Formation energy, volume per atom and minimum direct gap computed for crystals of space group R-3m

Below are formation energy, volume per atom and minimum direct gap of 6 crystals of space group R-3m. All values were calculated with RPBE+D3 using GPAW.

<table>
<tr><th>crystal</th><th>formation energy (eV/atom)</th><th>volume per atom (Å³)</th><th>minimum direct gap (eV)</th></tr>
<tr><td>B6Sb</td><td>-0.01</td><td>10.36</td><td>2.44</td></tr>
<tr><td>B6P</td><td>-0.33</td><td>8.77</td><td>2.51</td></tr>
<tr><td>InP</td><td>-0.20</td><td>26.24</td><td>0.68</td></tr>
<tr><td>AlP</td><td>-0.37</td><td>21.19</td><td>0.80</td></tr>
<tr><td>GaP</td><td>-0.33</td><td>21.09</td><td>1.23</td></tr>
<tr><td>BP</td><td>-0.39</td><td>11.79</td><td>2.48</td></tr>
</table>

Of all entries, B6P reaches the largest minimum direct gap (2.51 eV), while InP has the smallest (0.68 eV). Crystals with a larger volume per atom mostly have a smaller minimum direct gap.

BP and B6Sb go against this: BP has the larger volume per atom (11.79 Å³ against 10.36 Å³), yet its minimum direct gap is larger, 2.48 eV against 2.44 eV. Mean minimum direct gap: 2.48 eV for the 3 entries that contain boron, 0.90 eV for the rest.